Computed band gaps of crystals that contain sodium

For 11 crystals that contain sodium we calculated the band gaps with G0W0@PBE in VASP, and the table collects the results. The geometry of each crystal comes from an earlier relaxation with PBEsol. The column with the mean atomic mass needs no calculation at all. You can read it off the formula.

| crystal | structure | band gap (eV) | mean atomic mass (u) |
|---|---|---|---|
| NaLiCu2Se2 | P4mm | 0.9 | 52.5 |
| NaZnAs | P4/nmm | 1.1 | 54.4 |
| Na2SnAs2S6 | P-3 | 1.8 | 46.1 |
| Na2NiO2 | Immm | 2.2 | 27.3 |
| KNaAl2Te4 | I422 | 2.4 | 78.3 |
| Na3AsS4 | I-43m | 3.1 | 34.0 |
| KNa2CuO2 | I4mm | 3.4 | 30.1 |
| Na3SbS4 | I-43m | 3.4 | 39.9 |
| Na4Mg2SeS3 | Fmm2 | 4.3 | 31.6 |
| NaScO2 | R-3m | 6.4 | 25.0 |
| NaAlO2 | R-3m | 7.7 | 20.5 |

- If you scan the band gap column, the top value belongs to NaAlO2 with 7.7 eV and the bottom value to NaLiCu2Se2 with 0.9 eV.
- Roughly speaking, the crystals with the higher mean atomic mass are the ones with the smaller band gap, though there are exceptions.
- One pair that breaks the pattern is Na3SbS4 and Na2NiO2. The mean atomic mass of Na3SbS4 is 39.9 u and that of Na2NiO2 is 27.3 u, yet the band gap of Na3SbS4, 3.4 eV, is larger than the 2.2 eV of Na2NiO2.
- Look also at KNaAl2Te4 and NaLiCu2Se2. Here KNaAl2Te4 has the higher mean atomic mass, 78.3 u against 52.5 u, while its band gap, at 2.4 eV, is larger than that of NaLiCu2Se2, which is 0.9 eV.
- Group the crystals into those that contain oxygen, 4 of them, and the others. The mean band gap is 4.9 eV for the first group and 2.4 eV for the second.